## Defect formation energy, maximum shift of a host atom and maximum atomic spin moment of chlorine vacancies

This table contains 6 chlorine vacancies with their defect formation energy, maximum shift of a host atom and maximum atomic spin moment, calculated with PBE+D3(BJ) in the unnamed code.

| crystal | crystal structure | defect | defect formation energy (eV) | max. shift of a host atom (Å) | max. spin moment of an atom (μB) |
|---|---|---|---|---|---|
| MgCl2 | CdI2 type | Cl vacancy, cell of 26 atoms | 1.654 | 0.07 | 0.04 |
| ZrPCl | P3m1 | Cl vacancy, +2.4% biaxial strain in the (0001) plane, cell of 26 atoms | 3.940 | 0.17 | 0.06 |
| CdCl2 | R-3m | Cl vacancy, cell of 47 atoms | 1.757 | 0.15 | 0.06 |
| AlCl3 | C2/m | Cl vacancy (site 2 of 2), +2.4% biaxial strain in the (001) plane, cell of 31 atoms | 4.229 | 0.16 | 0.09 |
| Nb2Br5Cl3 | Cm | Cl vacancy (site 2 of 3), cell of 29 atoms | 2.774 | 0.35 | 0.12 |
| ScCl3 | R-3 | Cl vacancy, +1.5% biaxial strain in the (0001) plane, cell of 31 atoms | 3.904 | 0.44 | 0.14 |

The data show a general tendency for maximum atomic spin moment to increase as maximum shift of a host atom increases. One exception: maximum shift of a host atom is 0.17 Å for the Cl vacancy in ZrPCl and 0.16 Å for the Cl vacancy in AlCl3, while maximum atomic spin moment is 0.06 μB for the Cl vacancy in ZrPCl and 0.09 μB for the Cl vacancy in AlCl3, so the maximum atomic spin moment of the Cl vacancy in ZrPCl is smaller despite its larger maximum shift of a host atom. The largest maximum atomic spin moment in the table is that of the Cl vacancy in ScCl3 (0.14 μB), the smallest that of the Cl vacancy in MgCl2 (0.04 μB).

Defect energies are for neutral defects, with atoms exchanged with the pure elements.